The table below lists the Drude plasma energy and volume per atom of 10 elemental crystals, all calculated with PBEsol in VASP.

| crystal | structure | Drude plasma energy (eV) | volume per atom (Å³) |
|---|---|---|---|
| Rh | fcc | 10.245 | 13.49 |
| Zn | Cmcm | 9.208 | 14.28 |
| Al | hcp | 12.778 | 16.28 |
| Al | Fmmm | 9.712 | 18.24 |
| Al | I4_1/amd | 12.502 | 18.78 |
| Mg | hcp | 7.691 | 22.48 |
| Sc | hcp | 3.939 | 23.65 |
| Sn | I4_1/amd | 9.151 | 26.84 |
| In | Cmce | 5.049 | 28.33 |
| Ca | P6_3/mmc | 2.954 | 40.68 |

The volume per atom and the Drude plasma energy tend to move in opposite directions: a larger volume per atom mostly goes with a lower Drude plasma energy. Compare Al (I4_1/amd) with Zn. The volume per atom is 18.78 Å³ for Al (I4_1/amd) and 14.28 Å³ for Zn, so Al (I4_1/amd) has the larger volume per atom, but its Drude plasma energy is higher: 12.502 eV against 9.208 eV. The largest volume per atom in the table belongs to Ca, at 40.68 Å³, and the smallest to Rh, at 13.49 Å³.